**Calculated band gaps for crystals that contain cadmium**

For 8 crystals that contain cadmium I give here the band gaps. The values come from my own calculations with revPBE+D3(BJ), run in CP2K. Before these calculations I relaxed the crystal structures with a different method, PBE. I did not calculate the mean atomic mass: it follows from the formula alone.

```
crystal              band gap (eV)  mean atomic mass (u)
CaCdF4 (P4/mmm)                4.2                    38
AlInCdO4 (Imma)                1.5                    45
AlGaIn2Cd2O8 (C2/m)            1.3                    49
GaInCdO4 (Imma)                1.1                    52
Zn2Cd3Se2S3 (Cm)               1.0                    72
ZnCdSe2 (R3m)                  0.7                    84
Cd2CuAuPb2 (F222)              0.0                   150
Mg3Cd (P6_3/mmc)               0.0                    46
```

On the whole, the band gap is smaller where the mean atomic mass is higher. Zn2Cd3Se2S3 has a higher mean atomic mass than Mg3Cd (72 u against 46 u), yet its band gap is larger: 1.0 eV against 0.0 eV.

Calculations of this kind do not show whether all of these crystals can be made, and some of them exist only on paper.